Volume per atom and density computed for a set of crystals of space group Aem2

This table holds the volume per atom and density for 11 crystals of space group Aem2. None of it is measured: the numbers were computed with PET-OMat-S, using UPET 0.3.1. The mean atomic mass column is taken from the formula, not from any of the runs.

| crystal | mean atomic mass (u) | volume per atom (Å³) | density (g/cm³) |
|---|---|---|---|
| CdAg2SnTe2Se2 | 107.50 | 32.067 | 5.567 |
| CdAg2SnSe4 | 95.34 | 29.361 | 5.392 |
| AlGaInBiSb4 | 113.44 | 35.314 | 5.334 |
| Cd2GeSnAs4 | 89.48 | 28.202 | 5.269 |
| GaInAs2 | 83.60 | 26.598 | 5.219 |
| GaCuTeS | 73.23 | 23.519 | 5.170 |
| Zn2GeSnAs4 | 77.72 | 25.053 | 5.152 |
| Zn4TeSe2S | 72.39 | 24.121 | 4.984 |
| Al2GaBN4 | 23.82 | 9.582 | 4.127 |
| AlGa | 48.35 | 20.042 | 4.006 |
| AlGa2InP4 | 50.64 | 22.123 | 3.801 |

Of all the entries, AlGaInBiSb4 has the largest volume per atom, at 35.314 Å³, and Al2GaBN4 has the smallest, at 9.582 Å³. There is a rough trend in the table: a larger volume per atom mostly comes with a higher mean atomic mass. An exception to watch for is Zn4TeSe2S. Its volume per atom of 24.121 Å³ is above the 23.519 Å³ of GaCuTeS, and still its mean atomic mass (72.39 u) is lower than that of GaCuTeS (73.23 u). The mean volume per atom is 29.877 Å³ among the 3 crystals that contain cadmium and 23.294 Å³ among the rest.